Calculations with PBE+D3(BJ) in CP2K give the band gap, electron affinity and ionisation energy shown here. The set holds 15 films with (11-20) faces.

\begin{tabular}{lrrrrr}
\hline
crystal & crystal structure & film & band gap (eV) & electron affinity (eV) & ionisation energy (eV) \\
\hline
GeSnPbC(11-20) & R3m & 8.1 Å & 0.30 & 4.0 & 4.318 \\
Sr4N2ClF(11-20) & – & 8 Å, Cl at the surface & 0.77 & 1.6 & 2.376 \\
Sr2NF(11-20) & – & 8 Å, F at the surface & 0.60 & 1.6 & 2.215 \\
Sr4HN2F(11-20) & – & 8 Å, H at the surface & 1.02 & 1.2 & 2.200 \\
SrCd2Sb2(11-20) & – & 9 Å, Sb at the surface & 0.61 & 3.3 & 3.908 \\
SrCd2SbP(11-20) & – & 9 Å, P at the surface & 0.46 & 3.2 & 3.613 \\
Sr4BrN2F(11-20) & – & 8 Å, Br at the surface & 0.79 & 1.9 & 2.678 \\
AlGaBiAs(11-20) & R3m & 4.3 Å & 1.25 & 3.6 & 4.883 \\
RbLuSe2(11-20) & R-3m & 6.2 Å & 1.51 & 2.4 & 3.943 \\
GaAlSb2(11-20) & R3m & 8.8 Å & 0.65 & 4.0 & 4.605 \\
GeSn3(11-20) & P3m1 & 4.5 Å, H-capped & 2.24 & 3.1 & 5.372 \\
SrCd2SbAs(11-20) & – & 9 Å, As at the surface & 0.40 & 3.3 & 3.703 \\
ZnCdSeS(11-20) & R3m & 8.1 Å & 1.77 & 4.1 & 5.894 \\
Al2AsP(11-20) & R3m & 5.9 Å & 0.34 & 5.0 & 5.368 \\
InN(11-20) & wurtzite & 7.1 Å & 0.55 & 4.9 & 5.443 \\
\hline
\end{tabular}

There is a tendency here. Crystals with a higher ionisation energy mostly show a larger electron affinity too. Not every crystal fits. GeSn3(11-20) has a higher ionisation energy than GeSnPbC(11-20) (5.372 eV against 4.318 eV), but a smaller electron affinity (3.1 eV against 4.0 eV).

Another case goes against the trend. Compare RbLuSe2(11-20) with SrCd2SbP(11-20). For ionisation energy, RbLuSe2(11-20) leads with 3.943 eV, while SrCd2SbP(11-20) has 3.613 eV. For electron affinity, the order does not follow: RbLuSe2(11-20) has 2.4 eV, SrCd2SbP(11-20) has 3.2 eV, so the value for RbLuSe2(11-20) is smaller. ZnCdSeS(11-20) has the highest ionisation energy in the table, at 5.894 eV. Sr4HN2F(11-20) has the lowest ionisation energy, at 2.200 eV.